## Crystals that contain germanium: mean nearest-neighbour distance, density and Fermi velocity

The table below covers 7 crystals that contain germanium. The mean nearest-neighbour distance, density and Fermi velocity in it were calculated with PBEsol, using VASP.

```
crystal  structure  mean nearest-neighbour distance (Å)  density (g/cm³)  mean Fermi velocity (×10⁵ m/s)
GeSnCS         R3m                               2.1909              5.1                            7.13
CrGe      P6_3/mmc                               2.3737              5.7                            2.16
HfSiGe2        R3m                               2.4515              6.1                            2.16
SiGe2Pb        R3m                               2.4798              6.1                            6.02
GdYGe2        Amm2                               2.8022              7.3                            4.02
HfTiGe         R3m                               2.5314              8.6                            2.32
TiWGe         I4mm                               2.7068             11.1                            3.44
```

Among these crystals, TiWGe has the highest density, 11.1 g/cm³, while GeSnCS has the lowest, 5.1 g/cm³. There's a tendency here. Where the density is higher, the mean nearest-neighbour distance is usually larger as well. If you compare HfTiGe with GdYGe2, it goes against the trend. HfTiGe has the higher density (8.6 g/cm³ against 7.3 g/cm³), and still its mean nearest-neighbour distance (2.5314 Å) is smaller than that of GdYGe2 (2.8022 Å).